The table below lists the Grüneisen parameter, maximum zone-centre phonon frequency without LO shift, longitudinal speed of sound and entropy at 298 K of 8 crystals of three elements. All values were calculated with r2SCAN in VASP.

| crystal | structure | Grüneisen parameter at 300 K | max. phonon at Γ, no LO shift (cm⁻¹) | longitudinal speed of sound (km/s) | entropy at 298 K (J/(K·mol of atoms)) |
|---|---|---|---|---|---|
| Si3SnO8 | Cmmm | 1.35 | 925.0 | 9.9 | 11 |
| NbAlO4 | P2/c | 0.97 | 848.9 | 8.3 | 14 |
| Sc2AlN3 | P-3m1 | 1.81 | 718.1 | 10.2 | 14 |
| YSc2N3 | P-3m1 | 1.82 | 634.3 | 8.9 | 17 |
| Be2TeSe | I-42d | 0.90 | 568.4 | 5.3 | 24 |
| AlGaCo2 | Heusler | 1.77 | 348.3 | 6.6 | 24 |
| PtSnS4 | P2/m | 1.41 | 381.4 | 4.8 | 30 |
| In3AsP2 | Imm2 | 0.67 | 326.0 | 4.6 | 34 |

Crystals with a higher entropy at 298 K generally had a lower longitudinal speed of sound. This did not hold for Sc2AlN3 and Si3SnO8. The entropy at 298 K of Sc2AlN3, 14 J/(K·mol of atoms), exceeded that of Si3SnO8, 11 J/(K·mol of atoms), but the longitudinal speed of sound of Sc2AlN3 was higher, at 10.2 km/s against 9.9 km/s. The highest longitudinal speed of sound in the table was found for Sc2AlN3 (10.2 km/s), the lowest for In3AsP2 (4.6 km/s).